A table of films that contain oxygen with their band gap and electron affinity

For 6 films that contain oxygen, the band gap and electron affinity were calculated with PBE+D3, using Quantum ESPRESSO 7.5, and are collected in the table that follows. Before these calculations, the structures were relaxed with a different method, PBEsol.

\begin{tabular}{lrrrr}
\hline
crystal & crystal structure & film & band gap (eV) & electron affinity (eV) \\
\hline
LiAlO2(11-20) & R-3m & 8.4 Å & 3.5 & 2.26 \\
MgGeO3(001) & C2/c & 10.2 Å & 2.7 & 3.65 \\
AlInO3(11-20) & R3m & 9.7 Å & 1.4 & 4.27 \\
SiGeO4(100) & P-42\_1m & 8.6 Å & 3.0 & 5.33 \\
ZnSb2O6(001) & P4\_2/mnm & 18.7 Å & 0.8 & 6.32 \\
GeSnO4(100) & Cmmm & 12.9 Å & 0.8 & 7.09 \\
\hline
\end{tabular}

A larger electron affinity is generally accompanied by a smaller band gap in this table. Consider, as a counterexample, SiGeO4(100) and MgGeO3(001). The electron affinity is 5.33 eV for SiGeO4(100) and 3.65 eV for MgGeO3(001), whereas the band gap is 3.0 eV and 2.7 eV, so the band gap of SiGeO4(100) is larger despite its larger electron affinity.